## Computed mean nearest-neighbour distance and electron affinity for a set of films that contain zirconium

Listed below are 13 films that contain zirconium together with their mean nearest-neighbour distance and electron affinity, as calculated with PBE in VASP.

```
crystal            crystal structure                    film  mean nearest-neighbour distance (Å)  electron affinity (eV)
Zr5S2O8(001)                       –  14 Å, S at the surface                               2.1334                    4.63
Zr2SiSnO8(100)                 I-4m2                  10.2 Å                               1.8575                    4.30
ZrP2(010)                       Pnma                   5.3 Å                               2.3483                    4.13
ZrSO(100)                     P4/nmm                   7.2 Å                               2.2945                    4.05
Zr2Sn3O10(110)                     –  7 Å, Zr at the surface                               2.0107                    4.03
ZrO2(100)                   P4_2/mnm                   7.4 Å                               2.0271                    3.93
Zr2Pt2SiGe(11-20)                R3m                   4.4 Å                               2.5462                    3.83
Ce2ZrO6(10-10)                 P-3m1                   6.6 Å                               2.1168                    3.80
ZrTe(11-20)                  WC type                   7.6 Å                               2.8769                    3.72
ZrSiO4(110)                 I4_1/amd                   7.1 Å                               1.7338                    3.65
ZrHfO4(010)                   P2_1/c                   9.8 Å                               2.0108                    3.58
Y2ZrCdO6(001)                 P2_1/c                  11.5 Å                               2.1193                    3.15
MgZrN2(11-20)                   R-3m                   9.7 Å                               2.1108                    2.54
```

The electron affinity is largest for Zr5S2O8(001) (4.63 eV) and smallest for MgZrN2(11-20) (2.54 eV). The electron affinity does not follow the mean nearest-neighbour distance in any recognisable way across this set. Zr5S2O8(001) and MgZrN2(11-20) have almost equal mean nearest-neighbour distance, 2.1334 Å and 2.1108 Å, yet their electron affinity is quite different: 4.63 eV for the first and 2.54 eV for the second.